The band gap and formation energy of crystals of space group Amm2 that contain sulfur

For 9 crystals of space group Amm2 that contain sulfur, we calculated the band gap and formation energy with PBE, using the unnamed code. The results are collected in the table below.

```
crystal	band gap (eV)	formation energy (eV/atom)
Hg4Sn2TeSeS4	0.0	-0.158
ZnPt3S5O	0.0	-0.367
ZnPt3S4O2	0.0	-0.389
MnCdCu4Sn2S8	0.0	-0.418
MgCdSn2PbS5	0.0	-0.621
Cd4SeS3	0.8	-0.646
Rb5LiS6	1.4	-0.862
ZrHfTi2S8	0.2	-1.126
Zr3TiS8	0.5	-1.242
```

The formation energy is highest for Hg4Sn2TeSeS4 (−0.158 eV/atom) and lowest for Zr3TiS8 (−1.242 eV/atom). On the whole, the formation energy falls as the band gap rises. One departure concerns Cd4SeS3 and ZrHfTi2S8. With 0.8 eV, Cd4SeS3 has a larger band gap than ZrHfTi2S8 with 0.2 eV, but its formation energy is higher: −0.646 eV/atom compared with −1.126 eV/atom. Averaged over the 3 crystals that contain tin, the formation energy is −0.399 eV/atom. For the remaining crystals it is −0.772 eV/atom.